We calculated the effective hole mass, formation energy and mean nearest-neighbour distance of 8 crystals that contain oxygen with r2SCAN, using VASP, and collected the results in this table.

| crystal | structure | hole mass (mₑ) | formation energy (eV/atom) | mean nearest-neighbour distance (Å) |
|---|---|---|---|---|
| SiSn3O8 | Immm | 1.41 | -2.0612 | 1.901 |
| Si2GeSnO8 | P3 | 2.56 | -2.3001 | 1.676 |
| ZrSiGeSnO8 | Pmmm | 2.18 | -2.3998 | 1.909 |
| Li4AlGa3O8 | P1 | 1.31 | -2.4440 | 1.853 |
| ZrGeO4 | Pmmm | 2.07 | -2.6584 | 1.968 |
| BaZrAl2O6 | I-42m | 1.02 | -3.2340 | 2.017 |
| ZrTiO4 | Pmmm | 2.21 | -3.4858 | 2.009 |
| ZrHf6SnO16 | Amm2 | 1.49 | -3.5976 | 2.036 |

In most cases, the crystals with a larger mean nearest-neighbour distance show a lower formation energy. Compare SiSn3O8 with Si2GeSnO8. Although the mean nearest-neighbour distance of SiSn3O8 is larger (1.901 Å against 1.676 Å), its formation energy is higher, at -2.0612 eV/atom against -2.3001 eV/atom.